Calculations with PBE in VASP 6.6.1 gave the formation energy and maximum atomic spin moment of 17 crystals of space group P1, which the table reports. The mean atomic mass requires no calculation. It is fixed by the formula.

| crystal | mean atomic mass (u) | formation energy (eV/atom) | max. spin moment of an atom (μB) |
|---|---|---|---|
| Ti2TaVO8 | 38.0 | -2.819 | 1.62 |
| MgMo2P2O10 | 29.2 | -2.145 | 1.75 |
| V2WMoO8 | 42.5 | -2.011 | 1.62 |
| NaLiCuW2O8 | 45.3 | -1.906 | 0.60 |
| Na3LiFe4O8 | 26.7 | -1.565 | 3.54 |
| MnZnO2 | 38.1 | -1.413 | 4.23 |
| Na3LiFe4S8 | 34.7 | -0.702 | 3.10 |
| TaVTeSe7 | 91.2 | -0.412 | 0.46 |
| Mn3Cr3Ni16Si7 | 50.2 | -0.397 | 3.60 |
| TaVTe5Se3 | 110.7 | -0.301 | 0.66 |
| Fe4Ni3PdPt4 | 107.2 | -0.138 | 2.99 |
| Fe2NiPdPt2 | 111.2 | -0.134 | 3.02 |
| Fe4NiPd3Pt4 | 115.1 | -0.132 | 3.07 |
| Mn4FeC2 | 42.8 | -0.028 | 1.97 |
| MnBeFeNi | 44.6 | -0.013 | 2.70 |
| Nb2Mn4FeCo | 65.0 | 0.056 | 2.77 |
| Co2NiCu3Ir2 | 94.0 | 0.118 | 1.80 |

The maximum atomic spin moment and the formation energy appear unrelated in these data. Splitting the table gives 3 crystals that contain tantalum, with a mean maximum atomic spin moment of 0.91 μB. The other crystals average 2.63 μB. The maximum atomic spin moment ranges from 0.46 μB for TaVTeSe7 to 4.23 μB for MnZnO2. Some of these crystals exist only on paper. Calculations like these do not show which of them can be made.